**Films that contain tantalum, with work function and density of states near the Fermi level**

For each of 12 films that contain tantalum, work function and density of states near the Fermi level are given. These were obtained with SCAN, run in GPAW. A separate PBEsol relaxation preceded these calculations.

\begin{tabular}{lrrrr}
\hline
crystal & crystal structure & film & work function (eV) & DOS within 0.2 eV of the Fermi level (states/eV per atom) \\
\hline
ZrTaC2(001) & – & 9 Å, Zr at the surface & 3.1 & 0.2 \\
TaC(001) & – & 9 Å, Ta at the surface & 3.5 & 0.3 \\
Ta2W3Si10(110) & – & 11 Å, Ta at the surface & 3.8 & 0.5 \\
TiTaC2(001) & – & 9 Å, Ti at the surface & 4.0 & 0.3 \\
TaP(11-20) & WC type & 13.1 Å & 4.2 & 0.3 \\
TaAl(110) & P4/mmm & 11.9 Å & 4.2 & 0.5 \\
Ta3Si4Ge2(001) & – & 13 Å, Si at the surface & 4.3 & 0.6 \\
TaMoSi2Ge2(100) & – & 8 Å, Ge at the surface & 4.3 & 0.6 \\
Ta2NbGe6(001) & C222 & 20.3 Å & 4.4 & 0.6 \\
ZrTa2C3(10-10) & P-3m1 & 5.5 Å & 4.6 & 0.5 \\
TaNb(010) & – & 14 Å, Nb at the surface & 4.7 & 1.2 \\
Ta3Pt2Si2Ge2(001) & – & 13 Å, Pt at the surface & 5.0 & 0.6 \\
\hline
\end{tabular}

The work function ranges from 3.1 eV for ZrTaC2(001) to 5.0 eV for Ta3Pt2Si2Ge2(001). A larger work function mostly goes with a higher density of states near the Fermi level here. Against this trend, the density of states near the Fermi level of TaP(11-20) (0.3 states/eV per atom) is lower than that of Ta2W3Si10(110) (0.5 states/eV per atom), even though the work function of TaP(11-20) (4.2 eV) is larger than that of Ta2W3Si10(110) (3.8 eV). The tendency is also broken by ZrTa2C3(10-10) and Ta3Si4Ge2(001). The work function of ZrTa2C3(10-10) is larger than that of Ta3Si4Ge2(001) (4.6 eV compared with 4.3 eV), yet ZrTa2C3(10-10) shows a lower density of states near the Fermi level (0.5 states/eV per atom compared with 0.6 states/eV per atom). Averaged over the 4 crystals that contain carbon, the work function is 3.8 eV. Over the remaining crystals it is 4.4 eV.